# Calculated defect formation energy and maximum shift of a host atom of mercury vacancies

The defect formation energy and maximum shift of a host atom of 15 mercury vacancies were computed with MACE-MPA-0. MACE was used for all runs, and the table shows the results.

<table>
<tr><th>crystal</th><th>crystal structure</th><th>defect</th><th>defect formation energy (eV)</th><th>max. shift of a host atom (Å)</th></tr>
<tr><td>Hg3Te2S</td><td>P3m1</td><td>Hg vacancy (next to 4 Te), cell of 23 atoms</td><td>0.7</td><td>0.30</td></tr>
<tr><td>Zn3Hg2Se3S2</td><td>R3m</td><td>Hg vacancy (next to 1 S and 3 Se), cell of 29 atoms</td><td>1.2</td><td>0.42</td></tr>
<tr><td>CsHgF3</td><td>P4/mmm</td><td>Hg vacancy, −1.2% biaxial strain in the (001) plane, cell of 29 atoms</td><td>2.6</td><td>0.40</td></tr>
<tr><td>MgHg2N2</td><td>P-3m1</td><td>Hg vacancy, cell of 34 atoms</td><td>0.9</td><td>0.21</td></tr>
<tr><td>ZnCd2Hg3Te6</td><td>P3m1</td><td>Hg vacancy (site 3 of 3), cell of 35 atoms</td><td>0.8</td><td>0.27</td></tr>
<tr><td>ZnHgSiSe4</td><td>I-4</td><td>Hg vacancy, cell of 34 atoms</td><td>0.8</td><td>0.42</td></tr>
<tr><td>Hg6Te3Se2S</td><td>P3m1</td><td>Hg vacancy (site 6 of 6), cell of 35 atoms</td><td>0.9</td><td>0.28</td></tr>
<tr><td>Cs2HgPdI6</td><td>I4/mmm</td><td>Hg vacancy, cell of 39 atoms</td><td>0.9</td><td>0.51</td></tr>
<tr><td>CdHgPI</td><td>Pmm2</td><td>Hg vacancy, cell of 31 atoms</td><td>1.2</td><td>0.33</td></tr>
<tr><td>CaHg</td><td>Cmmm</td><td>Hg vacancy, +1% biaxial strain in the (110) plane, cell of 31 atoms</td><td>1.2</td><td>0.02</td></tr>
<tr><td>Hg6TeSe5</td><td>P3m1</td><td>Hg vacancy (site 3 of 6), cell of 35 atoms</td><td>1.2</td><td>0.28</td></tr>
<tr><td>Ba2ZnHgO4</td><td>P4/mmm</td><td>Hg vacancy, +2% biaxial strain in the (001) plane, cell of 31 atoms</td><td>1.4</td><td>0.44</td></tr>
<tr><td>Ba2CuHgO4</td><td>P4/mmm</td><td>Hg vacancy, cell of 31 atoms</td><td>1.3</td><td>0.68</td></tr>
<tr><td>MgHgS2</td><td>R3m</td><td>Hg vacancy, cell of 27 atoms</td><td>2.1</td><td>0.20</td></tr>
<tr><td>FeHgPt2</td><td>P4/mmm</td><td>Hg vacancy, cell of 31 atoms</td><td>-0.2</td><td>0.34</td></tr>
</table>

At the top of the range in defect formation energy is the Hg vacancy in CsHgF3, with 2.6 eV. At the bottom is the Hg vacancy in FeHgPt2, with -0.2 eV. In this table, the maximum shift of a host atom and the defect formation energy show no clear relation.

We consider neutral defects only. Their energies assume that atoms are exchanged with the pure elements.